## Calculated defect formation energy and outward shift of the neighbours for point defects in crystals that contain gallium

For 19 point defects in crystals that contain gallium, the defect formation energy and outward shift of the neighbours were calculated with PET-OMat-S, using UPET. The results are given in the following table.

| crystal | crystal structure | defect | defect formation energy (eV) | mean outward shift of neighbours (Å) |
|---|---|---|---|---|
| GaInP2 | P3m1 | P vacancy (next to 3 Ga and 1 In), cell of 35 atoms | 2.8 | -0.002 |
| GaInN2 | P3m1 | Ga-on-In antisite, cell of 36 atoms | -1.2 | -0.153 |
| Sc2AlGaO6 | R3 | Al-on-Sc antisite (site 1 of 2), cell of 40 atoms | 1.6 | -0.121 |
| GaInO3 | R32 | Ga-on-In antisite, cell of 40 atoms | -0.6 | -0.116 |
| Ga2TeSe | – | Te-on-Ga antisite (next to 1 Ga and 3 Te), sheet, cell of 36 atoms | 2.1 | 0.281 |
| Ga13C2 | R-3m | Ga vacancy (next to 6 Ga), cell of 29 atoms | 1.5 | -0.211 |
| Ga3InO6 | R3 | In-on-Ga antisite (site 2 of 3), cell of 40 atoms | 0.8 | 0.112 |
| ScAl3Ga2N6 | C2/m | Ga vacancy, cell of 35 atoms | 4.3 | 0.108 |
| GaInAs2 | R3m | Ga-on-As antisite (next to 1 Ga and 3 In), cell of 28 atoms | 1.7 | -0.008 |
| Al5GaAs6 | Pmm2 | As vacancy (site 1 of 4), cell of 23 atoms | 3.7 | -0.194 |
| Al2GaAs3 | Cm | As vacancy (site 1 of 6), cell of 35 atoms | 3.5 | -0.157 |
| GaPb3 | P6_3/mmc | Ga vacancy, cell of 23 atoms | 0.2 | 0.013 |
| Al3Ga2SbAs4 | R3m | As vacancy (site 1 of 4), cell of 29 atoms | 3.1 | -0.182 |
| Ga3SbP2 | I-4m2 | Sb-on-P antisite, cell of 30 atoms | 0.6 | 0.210 |
| GaMoAs | Fmm2 | Mo-on-As antisite, +0.8% biaxial strain in the (110) plane, cell of 27 atoms | 1.7 | -0.003 |
| Ga3AlAs4 | Amm2 | As-on-Al antisite, cell of 32 atoms | 2.2 | 0.127 |
| Al7Ga | Cmmm | Al vacancy (next to 11 Al and 1 Ga), cell of 31 atoms | 0.5 | -0.041 |
| Al2Ga4PN5 | P3m1 | Al vacancy (site 2 of 2), cell of 35 atoms | 7.0 | 0.451 |
| Ga2SbAs | P3m1 | Ga-on-As antisite, cell of 36 atoms | 1.3 | -0.044 |

The defect formation energy does not follow the outward shift of the neighbours in any evident way here. Of the crystals listed, 8 contain aluminium. Their mean defect formation energy is 3.2 eV, while that of the others is 1.0 eV. The defect formation energy ranges from -1.2 eV for the Ga-on-In antisite in GaInN2 to 7.0 eV for the Al vacancy in Al2Ga4PN5.